### Mean nearest-neighbour distance and band gap for a set of films with (11-20) faces

Here we compare 11 films with (11-20) faces. For each one the table gives the mean nearest-neighbour distance and band gap. The values come from PBEsol calculations in VASP.

| crystal | crystal structure | film | mean nearest-neighbour distance (Å) | band gap (eV) |
|---|---|---|---|---|
| AlN(11-20) | P6_3/mmc | 9.9 Å | 1.89 | 2.080 |
| Ti2O(11-20) | CdI2 type | 5.9 Å | 2.00 | 0.000 |
| ZrWC(11-20) | P3m1 | 4.7 Å | 2.09 | 0.000 |
| LaYO3(11-20) | P3m1 | 7.6 Å | 2.21 | 2.937 |
| MgS2(11-20) | R-3m | 9.8 Å | 2.23 | 1.060 |
| SrCaO2(11-20) | P-6m2 | 6.8 Å | 2.27 | 1.080 |
| AlInP2(11-20) | P3m1 | 8.0 Å | 2.38 | 1.689 |
| AlIn3P4(11-20) | P3m1 | 6.1 Å | 2.45 | 1.177 |
| NiSb(11-20) | NiAs type | 3.9 Å | 2.47 | 0.000 |
| Ga4InSb5(11-20) | R3m | 8.8 Å | 2.66 | 0.529 |
| CaPbTe2(11-20) | – | 9 Å, Te at the surface | 3.05 | 1.405 |

In this table the band gap and the mean nearest-neighbour distance show no clear relation.